## Films with (100) faces and their calculated electron affinity, ionisation energy and band gap

This brief covers 7 films with (100) faces. Their electron affinity, ionisation energy and band gap, as listed in the table, were calculated with r2SCAN in the unnamed plane-wave code. The geometries were not optimised in these runs but taken from relaxations performed with PBEsol.

```
crystal         crystal structure                    film  electron affinity (eV)  ionisation energy (eV)  band gap (eV)
TiCrO4(100)                Pmn2_1                   7.3 Å                    5.91                     6.1           0.17
AlIn2SbP2(100)               Imm2                  10.5 Å                    4.18                     5.1           0.95
Ca4Bi2O(100)               I4/mmm                   9.4 Å                    2.70                     3.1           0.38
PtSnTe4(100)                 C2/m                   5.5 Å                    4.94                     5.2           0.23
TiCdCu2S4(100)              I-42m                  10.9 Å                    5.58                     6.5           0.88
MgZn4O5(100)                  I-4                   3.6 Å                    4.74                     6.6           1.82
PaSbAs(100)                     –  9 Å, As at the surface                    4.17                     4.4           0.26
```

Crystals with a higher ionisation energy tend to have a larger electron affinity as well. MgZn4O5(100) and TiCrO4(100) run against this tendency. The ionisation energy of MgZn4O5(100) is higher (6.6 eV against 6.1 eV), yet its electron affinity is smaller (4.74 eV against 5.91 eV).